## Crystals that contain oxygen and their calculated formation energy and net spin moment per atom

For 10 crystals that contain oxygen, we calculated the formation energy and net spin moment per atom with AM05, using SIESTA, and collect the results in the following table.

| crystal | formation energy (eV/atom) | net moment per atom (μB) |
|---|---|---|
| Sr2HfRuO6 (I4/m) | −2.6947 | 0.20 |
| KRuO4 (I4_1/a) | −1.1420 | 0.16 |
| Li3Ni2SbO6 (C2/m) | −1.4201 | 0.33 |
| Sr2ZrMnO6 (P4/mmm) | −2.8337 | 0.30 |
| K2LiOs2O6 (R-3) | −1.3267 | 0.09 |
| Ti2FeRuO6 (R3) | −2.1100 | 0.40 |
| BaRu2PbO6 (Imm2) | −1.4389 | 0.33 |
| Ba2TaRuO6 (Fm-3m) | −2.5775 | 0.06 |
| V3SnO8 (Immm) | −2.2307 | 0.25 |
| Sr2TaRuO6 (P4/mmm) | −2.5741 | 0.10 |

Knowing the net spin moment per atom of a crystal in this set tells one little about its formation energy.